**Crystals of space group Pm-3m, calculated maximum zone-centre phonon frequency without LO shift and mean nearest-neighbour distance**

The maximum zone-centre phonon frequency without LO shift and mean nearest-neighbour distance of 15 crystals of space group Pm-3m in this table come from PBE calculations in GPAW 26.7.0.

```
crystal   max. phonon at Γ, no LO shift (cm⁻¹)  mean nearest-neighbour distance (Å)
Mg3ZnO4                                    503                                 2.14
Na4Br3Cl                                   150                                 2.98
K4I3Cl                                     116                                 3.50
Li4Br3Cl                                   206                                 2.71
Pb4Se3S                                     87                                 3.08
Pb3SbN                                      71                                 2.76
Sn4Se3S                                     90                                 3.00
Sc3AlSi                                    469                                 2.69
Sc3SnB                                     481                                 2.52
Ag4Br3Cl                                   126                                 2.89
ScIn3N4                                    473                                 2.33
BaB6                                      1100                                 1.95
Ba3SbN                                     111                                 3.01
Sc3AlGe                                    374                                 2.72
Cu4Br3Cl                                   139                                 2.68
```

The mean nearest-neighbour distance and the maximum zone-centre phonon frequency without LO shift tend to move in opposite directions: a larger mean nearest-neighbour distance mostly comes with a lower maximum zone-centre phonon frequency without LO shift. The trend fails for K4I3Cl against Pb3SbN. Mean nearest-neighbour distance: 3.50 Å and 2.76 Å. Maximum zone-centre phonon frequency without LO shift: 116 cm⁻¹ and 71 cm⁻¹. So K4I3Cl has the larger mean nearest-neighbour distance, yet its maximum zone-centre phonon frequency without LO shift is higher.